## Calculated band gap and lattice parameter a of crystals of space group P-31m

For 10 crystals of space group P-31m, the band gap and lattice parameter a were calculated with PBE in Quantum ESPRESSO 7.5. The values are given below.

```json
[
  {"crystal": "TiCr2Mo3N6", "band gap (eV)": 0.00, "a (Å)": 4.90},
  {"crystal": "SrSb2O6", "band gap (eV)": 2.75, "a (Å)": 5.37},
  {"crystal": "SrGeTeS6", "band gap (eV)": 0.00, "a (Å)": 6.35},
  {"crystal": "Ag5Pb2O6", "band gap (eV)": 0.00, "a (Å)": 6.05},
  {"crystal": "CaSb2O6", "band gap (eV)": 2.66, "a (Å)": 5.33},
  {"crystal": "Ta6CN2", "band gap (eV)": 0.00, "a (Å)": 5.34},
  {"crystal": "Ti2CrMo3N6", "band gap (eV)": 0.00, "a (Å)": 4.92},
  {"crystal": "CaAs2O6", "band gap (eV)": 3.15, "a (Å)": 4.94},
  {"crystal": "PbAs2O6", "band gap (eV)": 2.14, "a (Å)": 5.00},
  {"crystal": "BaSb2O6", "band gap (eV)": 2.84, "a (Å)": 5.40}
]
```

A steady rise in the band gap is found down the group in CaSb2O6 2.66 eV, SrSb2O6 2.75 eV, BaSb2O6 2.84 eV. No tendency linking the band gap to the lattice parameter a can be made out from these values.

Split by whether they contain oxygen, the crystals give mean band gaps of 2.26 eV (6 crystals) and 0.00 eV (the rest). Ti2CrMo3N6 and CaAs2O6 have nearly the same lattice parameter a (4.92 Å and 4.94 Å) but clearly different band gaps (0.00 eV and 3.15 eV). Measured band gaps are usually larger than those calculated with PBE. Calculations of this kind do not show whether all of these crystals can be made. Some of them exist only on paper.